### Crystals of space group P2: band gaps

Calculated band gaps for 9 crystals of space group P2. Method r2SCAN+rVV10, program VASP 6.6.1. Structures relaxed beforehand with PBE+D3(BJ). Mean atomic mass is not a calculated result. It follows from the formula.

\begin{tabular}{lrr}
\hline
crystal & band gap (eV) & mean atomic mass (u) \\
\hline
TaSbCl8 & 2.19 & 59 \\
HfTiI8 & 1.20 & 124 \\
TaAlCl8 & 3.00 & 49 \\
YTaCl8 & 2.29 & 55 \\
ScTaCl8 & 2.35 & 51 \\
ZrHfCl8 & 4.00 & 55 \\
NbBiCl8 & 1.96 & 59 \\
HfTiCl8 & 2.63 & 51 \\
TaInCl8 & 2.91 & 58 \\
\hline
\end{tabular}

The largest band gap belongs to ZrHfCl8 (4.00 eV) and the smallest to HfTiI8 (1.20 eV). In most rows a higher mean atomic mass goes with a smaller band gap. Exception: ZrHfCl8 has the higher mean atomic mass (55 u vs 51 u for ScTaCl8), but its band gap is larger (4.00 eV vs 2.35 eV).